Summary of volume per atom and density in crystals of space group P3m1

Using Quantum ESPRESSO with PBEsol, we computed the volume per atom and density of 9 crystals of space group P3m1. The table summarizes the results. The mean atomic mass is not a calculated result but follows from the formula.

```
crystal       volume per atom (Å³)  mean atomic mass (u)  density (g/cm³)
Hg2TeSe                       31.8                151.94            7.923
AgPtRu2                       14.5                126.27           14.449
InAuSe2                       27.4                117.43            7.104
GaAuSe2                       25.1                106.16            7.035
AlGa4InSb6                    29.6                 95.94            5.387
AlAuSe2                       24.7                 95.47            6.421
TaWSi2C4                      11.8                 58.63            8.249
Al2GaSbAs2N2                  18.6                 52.91            4.731
Co2Ni6Si3Ge                   10.7                 52.24            8.092
```

In this set, the volume per atom is largest for Hg2TeSe (31.8 Å³) and smallest for Co2Ni6Si3Ge (10.7 Å³). Crystals with a higher mean atomic mass tend to have a larger volume per atom as well. AgPtRu2 runs against this trend: its mean atomic mass is higher than that of AlGa4InSb6 (126.27 u against 95.94 u), yet its volume per atom, at 14.5 Å³, is smaller than the 29.6 Å³ of AlGa4InSb6. Averaged over the 4 entries that contain selenium, the volume per atom is 27.2 Å³. For the rest it is 17.0 Å³.